For 13 crystals of space group Fm-3m we calculated the electronic permittivity and density with PBEsol in VASP 6.6.1, and the table collects those values.

| crystal | electronic relative permittivity | density (g/cm³) |
|---|---|---|
| NaBiF6 | 1.9 | 3.61 |
| K2InAgF6 | 2.5 | 3.99 |
| Cs2NaInCl6 | 3.0 | 3.54 |
| Cs2LiInCl6 | 3.2 | 3.73 |
| Na2TiCl6 | 3.9 | 2.39 |
| Tl2SnCl6 | 4.1 | 5.12 |
| Ba2LaSbO6 | 4.4 | 6.53 |
| Ca2ZrHfO6 | 4.6 | 5.44 |
| Ba2YTaO6 | 4.7 | 7.10 |
| BaSrZr2O6 | 4.8 | 5.79 |
| Ba2CdWO6 | 4.9 | 7.65 |
| Ba2ScNbO6 | 5.3 | 6.15 |
| CaWPb2O6 | 6.8 | 8.61 |

For electronic permittivity, the two ends are CaWPb2O6 at 6.8 and NaBiF6 at 1.9. There's a tendency here. Where the electronic permittivity is higher, the density is usually higher as well.

If you compare Na2TiCl6 with K2InAgF6, it goes against the trend. Na2TiCl6 has the higher electronic permittivity (3.9 against 2.5), and still its density (2.39 g/cm³) is lower than that of K2InAgF6 (3.99 g/cm³). Take the 7 crystals that contain oxygen. Their mean electronic permittivity is 5.1. For the remaining crystals it's 3.1.